Crystals that contain niobium: Debye temperature, volume per atom and formation energy

This table contains Debye temperature, volume per atom and formation energy of 9 crystals that contain niobium. The values come from LDA calculations run in GPAW.

```json
[
  {"crystal": "Ca2NbAlO6", "structure": "Fm-3m", "elastic Debye temperature (K)": 753.73, "volume per atom (Å³)": 10.874, "formation energy (eV/atom)": -3.36},
  {"crystal": "NbAlPb2O6", "structure": "Fm-3m", "elastic Debye temperature (K)": 493.01, "volume per atom (Å³)": 11.615, "formation energy (eV/atom)": -2.49},
  {"crystal": "Cs2NbSbO6", "structure": "Fm-3m", "elastic Debye temperature (K)": 572.69, "volume per atom (Å³)": 13.340, "formation energy (eV/atom)": -2.20},
  {"crystal": "NbP", "structure": "I4_1md", "elastic Debye temperature (K)": 556.31, "volume per atom (Å³)": 15.265, "formation energy (eV/atom)": -1.13},
  {"crystal": "NbAs", "structure": "I4_1md", "elastic Debye temperature (K)": 446.77, "volume per atom (Å³)": 16.804, "formation energy (eV/atom)": -0.77},
  {"crystal": "NbCu3S4", "structure": "P-43m", "elastic Debye temperature (K)": 323.16, "volume per atom (Å³)": 19.179, "formation energy (eV/atom)": -0.70},
  {"crystal": "NbRhIr2", "structure": "P4/mmm", "elastic Debye temperature (K)": 479.41, "volume per atom (Å³)": 14.192, "formation energy (eV/atom)": -0.60},
  {"crystal": "TaNbW2", "structure": "F-43m", "elastic Debye temperature (K)": 309.72, "volume per atom (Å³)": 16.066, "formation energy (eV/atom)": -0.08},
  {"crystal": "NbSiC2", "structure": "P-4m2", "elastic Debye temperature (K)": 462.55, "volume per atom (Å³)": 11.969, "formation energy (eV/atom)": 0.25}
]
```

The Debye temperature ranges from 309.72 K for TaNbW2 to 753.73 K for Ca2NbAlO6. Debye temperature and formation energy tend to move in opposite directions here. Crystals with a higher Debye temperature mostly show a lower formation energy. NbRhIr2 and NbAs do not follow this tendency. NbRhIr2 has the higher Debye temperature (479.41 K against 446.77 K), but its formation energy is higher (−0.60 eV/atom against −0.77 eV/atom). The mean Debye temperature is 606.48 K among the 3 crystals that contain oxygen and 429.65 K among the rest.